The volume per atom, band gap and electronic permittivity below were calculated for 7 crystals that contain oxygen with PBE, using VASP.

```
crystal            volume per atom (Å³)  band gap (eV)  electronic relative permittivity
Na8S3O (Pm-3m)                     21.3          2.030                              3.52
TaAsO5 (P4/nmm)                    13.2          3.498                              4.39
LiYSO (P3m1)                       17.9          2.234                              4.45
LiLaSO (P4/nmm)                    17.7          3.174                              5.17
YNbO4 (Cmmm)                       13.5          2.257                              5.26
TaNbB2O8 (I-4m2)                    9.1          2.901                              5.56
ZrSnPb2O6 (Fm-3m)                  14.3          2.463                              6.46
```

The band gap is largest for TaAsO5, at 3.498 eV, and smallest for Na8S3O, at 2.030 eV. Crystals with a larger volume per atom mostly have a smaller band gap. Against this tendency, the volume per atom of LiLaSO exceeds that of YNbO4 (17.7 Å³ against 13.5 Å³), while its band gap is larger: 3.174 eV against 2.257 eV. For LiYSO and LiLaSO, volume per atom is nearly equal (17.9 Å³ against 17.7 Å³), while band gap differs clearly (2.234 eV against 3.174 eV).

Whether each of these crystals can be made is not shown by such calculations, and some are known only on paper.